**Density, maximum zone-centre phonon frequency without LO shift and band gap for a set of crystals that contain potassium**

This section reports the density, maximum zone-centre phonon frequency without LO shift and band gap of 6 crystals that contain potassium. The values were computed at the PBEsol level using VASP.

```
crystal                   density (g/cm³)  max. phonon at Γ, no LO shift (cm⁻¹)  band gap (eV)
KTa2AgO6 (R32)                        8.1                                   926          2.057
KScHf2O6 (P4/mmm)                     6.8                                   863          1.795
K2SrNb2O7 (I4/mmm)                    4.5                                   801          1.474
KTaO3 (cubic perovskite)              7.0                                   533          2.081
K2CdPbCl6 (P4/mmm)                    3.2                                   271          0.848
KHgAs (P6_3mc)                        5.3                                   147          0.000
```

The density ranges from 3.2 g/cm³ for K2CdPbCl6 to 8.1 g/cm³ for KTa2AgO6. A higher density usually goes together with a larger band gap in this table. KTa2AgO6 and KTaO3 run against this tendency. KTa2AgO6 has the higher density (8.1 g/cm³ against 7.0 g/cm³), yet its band gap is smaller (2.057 eV against 2.081 eV).